What follows is a table of bulk modulus and density for 6 crystals with the rock-salt structure, computed with optB86b-vdW in VASP 6.6.1.

```
crystal  bulk modulus (GPa)  density (g/cm³)
SnAs                  68.82            6.685
YAs                   80.80            5.604
YP                    89.97            4.438
YN                   167.79            5.886
YSb                   63.78            5.985
YBi                   57.78            7.988
```

There is a tendency for a higher density to go with a lower bulk modulus. It is a tendency, not a strict rule. Compare SnAs with YSb: the density is 6.685 g/cm³ for SnAs and 5.985 g/cm³ for YSb, so SnAs has the higher density. Even so, its bulk modulus of 68.82 GPa is higher than the 63.78 GPa of YSb. YN and YSb have nearly the same density (5.886 g/cm³ and 5.985 g/cm³), but their bulk modulus differs clearly: 167.79 GPa against 63.78 GPa. Of the crystals in the table, YBi has the highest density (7.988 g/cm³) and YP the lowest density (4.438 g/cm³). Do not expect a simple trend in YN 5.886 g/cm³, YP 4.438 g/cm³, YAs 5.604 g/cm³, YSb 5.985 g/cm³, YBi 7.988 g/cm³: a single element moves down its group, but the density neither rises nor falls throughout.